### Calculated density and volume per atom, crystals of space group Cmcm

This entry records the density and volume per atom of 13 crystals of space group Cmcm. The values came from LDA calculations run in the unnamed code.

```
crystal,density (g/cm³),volume per atom (Å³)
B,2.2,8.23
TiB,4.8,10.13
Ga,6.7,17.34
PbS,8.2,24.25
YSi,4.7,20.59
Ge,6.7,17.92
AlWB,10.9,11.24
ZrSi2,5.1,16.02
Ir,21.2,15.04
Pt,20.6,15.73
Rb,1.7,81.64
TiSi2,4.2,13.60
HfSi2,8.4,15.52
```

No clear tendency linked the volume per atom to the density among these crystals. For the densities, the mean atomic mass in u was divided by the volume per atom in Å³. Multiplying by 1.6605 converted the result to g/cm³. Of the crystals in the table, Rb had the largest volume per atom (81.64 Å³) and B the smallest volume per atom (8.23 Å³).